For 13 films that contain phosphorus I have computed the surface energy and minimum direct gap with PBEsol, using Quantum ESPRESSO. The results are collected in the table below.

```
crystal            crystal structure    film  surface energy (J/m²)  minimum direct gap (eV)
B5Sb2AsP2(11-20)                 R3m   3.4 Å                  1.025                    1.320
Al3AsP2(010)                    Imm2  11.8 Å                  0.993                    1.517
Al2GaP3(100)                   I-4m2   7.7 Å                  0.957                    1.682
GaP(110)                 zinc blende  13.5 Å                  0.888                    1.617
Ga5P4N(100)                     Imm2   7.4 Å                  0.806                    1.538
Al2In3P5(11-20)                  R3m   8.1 Å                  0.736                    1.609
AlGaIn2P4(010)                    Cm   8.0 Å                  0.658                    1.838
AlGa2In2P5(11-20)                R3m   4.0 Å                  0.625                    2.038
GaIn2As2P(010)                  Imm2   8.3 Å                  0.618                    0.795
GaIn2P3(100)                   I-4m2   4.0 Å                  0.601                    1.468
Ga3As2P(100)                  Pmn2_1   4.0 Å                  0.597                    1.782
In5AsP2N2(100)                 I-4m2   3.9 Å                  0.543                    0.332
Ga3SbAsP(010)                     Cm   4.1 Å                  0.534                    1.555
```

- The surface energy ranges from 0.534 J/m² for Ga3SbAsP(010) to 1.025 J/m² for B5Sb2AsP2(11-20).
- For these crystals, surface energy and minimum direct gap seem to vary independently of one another.
- I have separated the 6 crystals that contain indium from the rest. Their mean surface energy is 0.630 J/m², against 0.829 J/m² for the others.